Values of minimum optical phonon frequency and volume per atom calculated for crystals that contain scandium

For 13 crystals that contain scandium, the minimum optical phonon frequency and volume per atom given below were calculated with MACE-MPA-0 in MACE.

```
crystal	structure	min. optical phonon at Γ (cm⁻¹)	volume per atom (Å³)
Sc2O3	P-3m1	178.1	11.26
ScAlAu	half-Heusler	158.9	21.22
Sc2Ga3In3O12	R3	99.7	11.67
NaLiSc2Hf4O12	Pm	66.0	11.91
ScTaO4	C2/m	65.1	14.04
LaScTa2O8	Cm	64.3	13.89
ScNiAu2O4	P-3m1	62.3	13.20
ScTi4AlN2	P-6m2	59.8	14.18
La2ScFeO6	P4/mmm	-131.4	12.84
ScTi3O4	Cmmm	-171.4	10.33
LaLuSc2O6	I-42m	-217.2	12.80
ScAlBi2O6	C2/m	-217.3	13.04
LaSc2FeO6	I-42m	-238.3	12.44
```

Between the volume per atom and the minimum optical phonon frequency of these crystals there is no clear connection. Among these crystals, the volume per atom is largest for ScAlAu (21.22 Å³) and smallest for ScTi3O4 (10.33 Å³). The phonon frequencies listed here follow the usual convention: imaginary frequencies appear as negative values, and their presence means the structure is not stable as given.